Calculated change in volume per atom and distance to the site's neighbours of point defects in crystals that contain phosphorus

All entries in the table below, the change in volume per atom and distance to the site's neighbours of 16 point defects in crystals that contain phosphorus, are results of calculations with PBEsol performed in VASP 6.6.1.

```
crystal,crystal structure,defect,change in volume (%),mean distance to neighbours (Å)
Al3Ga3P2N4,Cm,"C-doped, cell of 36 atoms",-2.605,2.0185
Ga3As2P,P3m1,"N-doped, cell of 36 atoms",-2.542,2.0600
In5BP2N4,P3m1,"Si-doped, cell of 36 atoms",-2.050,1.7951
TaP,I4_1md,"V-doped, cell of 36 atoms",-0.844,2.4554
Ru4AsP,P4mm,"Ge-doped, cell of 24 atoms",-0.090,2.5786
AlGaPN,P3m1,"Si-doped, cell of 36 atoms",-0.050,2.3026
Al2Ga4P3N3,Cm,11.1% C,-0.022,2.0198
Nb2AsP,Imm2,20% Ge,0.110,2.6063
Al2Ga3P4N,R3m,6.25% S,0.227,2.4049
AlIn2P3,P-3m1,"Ge-doped, cell of 24 atoms",0.319,2.5715
Ga3SbAsP,Imm2,"Mg-doped, cell of 30 atoms",0.844,2.6204
In4As3P,Amm2,6.25% Pb,1.406,2.7515
Al2PN,P3m1,"11.1% Sn, −2% biaxial strain in the (0001) plane",2.054,2.5242
In2AsP,P-4m2,25% Sn,2.939,2.7224
Ti2P,P-62m,"Sb-doped, cell of 27 atoms",2.971,2.7287
AlGa2As2P,Imm2,"25% Pb, −1% biaxial strain in the (010) plane",5.195,2.6920
```

As a rule, crystals with a larger distance to the site's neighbours also tend to have a larger change in volume per atom, though the tendency is not strict. One exception is Ge-doped Ru4AsP: its distance to the site's neighbours of 2.5786 Å is larger than that of Al2Ga3P4N with 6.25% S (2.4049 Å), but its change in volume per atom, -0.090 %, is smaller than the 0.227 % of Al2Ga3P4N with 6.25% S. The distance to the site's neighbours spans a range from 1.7951 Å for Si-doped In5BP2N4 to 2.7515 Å for In4As3P with 6.25% Pb.